Here you find 11 indium-doped crystals. For each of them, the maximum gap near the Fermi level and change in volume per atom were calculated with PBE in VASP, and the table shows the results.

| crystal | crystal structure | defect | max. gap near the Fermi level (eV) | change in volume (%) |
|---|---|---|---|---|
| Si2GeSnO8 | Pmmm | In-doped, cell of 48 atoms | 1.9 | 0.686 |
| CdZnS2 | P3m1 | In-doped, cell of 32 atoms | 1.1 | 1.050 |
| ZnCdTe2 | P3m1 | In-doped, cell of 36 atoms | 0.5 | 1.120 |
| PtSnSe4 | Imma | In-doped, cell of 24 atoms | 0.4 | 1.434 |
| Mg2ZnCd3Te6 | C222 | In-doped, cell of 24 atoms | 0.8 | 1.582 |
| BaTiO3 | R3m | In-doped, cell of 35 atoms | 2.7 | 1.723 |
| Al2GaP3 | Cm | In-doped, cell of 24 atoms | 1.6 | 1.977 |
| MgZnO2 | R-3m | In-doped, −1.6% biaxial strain in the (0001) plane, cell of 28 atoms | 1.9 | 2.645 |
| Zn2GeSnO6 | R3 | In-doped, cell of 40 atoms | 1.1 | 2.900 |
| Si2GeN4 | Imma | In-doped, cell of 28 atoms | 1.4 | 3.217 |
| Si3GeSn2N8 | C2 | In-doped, cell of 28 atoms | 1.2 | 4.746 |

The maximum gap near the Fermi level and the change in volume per atom vary here without any evident relation to each other. On average, the change in volume per atom is 2.887 % for the 4 crystals that contain germanium. For the remaining crystals it is 1.647 %. The largest change in volume per atom in the table belongs to In-doped Si3GeSn2N8 and the smallest change in volume per atom to In-doped Si2GeSnO8.